# Crystals that contain rhenium, formation energy and volume per atom

The 6 crystals that contain rhenium in the table are listed with their formation energy and volume per atom. These were obtained from calculations with SevenNet-l3i5 in SevenNet. The mean atomic mass is not a calculated result. It follows from the formula.

```
crystal     structure  formation energy (eV/atom)  mean atomic mass (u)  volume per atom (Å³)
Sr2ZnReO6       Fm-3m                       −2.13                    52                  12.9
K2ReI6          Fm-3m                       −0.76                   114                  41.0
Ba2LiReO6       Fm-3m                       −2.33                    56                  14.0
SrCaScReO6       R-3m                       −2.60                    45                  13.1
Re7Mo3           P3m1                        0.12                   159                  15.5
RuRe             R-3m                        0.00                   144                  14.5
```

The mean atomic mass and the formation energy tend to rise together. An exception: Ba2LiReO6, with a higher mean atomic mass than Sr2ZnReO6 (56 u against 52 u), has a formation energy of −2.33 eV/atom, which is lower than the −2.13 eV/atom of Sr2ZnReO6.